# Shear modulus and mean nearest-neighbour distance of crystals of space group P3m1 that contain sulfur

Below are calculated values of the shear modulus and mean nearest-neighbour distance for 10 crystals of space group P3m1 that contain sulfur. The method throughout was PBEsol, run in VASP.

```json
[
  {"crystal": "Zn2BeSe2S", "shear modulus (GPa)": 34, "mean nearest-neighbour distance (Å)": 2.30},
  {"crystal": "AgGaS2", "shear modulus (GPa)": 25, "mean nearest-neighbour distance (Å)": 2.42},
  {"crystal": "MgZnS2", "shear modulus (GPa)": 23, "mean nearest-neighbour distance (Å)": 2.35},
  {"crystal": "MgZn2CdS4", "shear modulus (GPa)": 23, "mean nearest-neighbour distance (Å)": 2.37},
  {"crystal": "ZnCd2SeS2", "shear modulus (GPa)": 20, "mean nearest-neighbour distance (Å)": 2.44},
  {"crystal": "MgHgS2", "shear modulus (GPa)": 16, "mean nearest-neighbour distance (Å)": 2.48},
  {"crystal": "ZnHg3Se2S2", "shear modulus (GPa)": 16, "mean nearest-neighbour distance (Å)": 2.51},
  {"crystal": "Cd4Se3S", "shear modulus (GPa)": 15, "mean nearest-neighbour distance (Å)": 2.59},
  {"crystal": "Cd4TeS3", "shear modulus (GPa)": 15, "mean nearest-neighbour distance (Å)": 2.56},
  {"crystal": "CdHg2Te2S", "shear modulus (GPa)": 14, "mean nearest-neighbour distance (Å)": 2.67}
]
```

Taken across the table, the crystals with the larger mean nearest-neighbour distance mostly show the lower shear modulus. It does not hold for AgGaS2 against MgZnS2: mean nearest-neighbour distance 2.42 Å against 2.35 Å, but shear modulus 25 GPa against 23 GPa, so the shear modulus of AgGaS2 is higher. The mean nearest-neighbour distance is largest for CdHg2Te2S (2.67 Å) and smallest for Zn2BeSe2S (2.30 Å).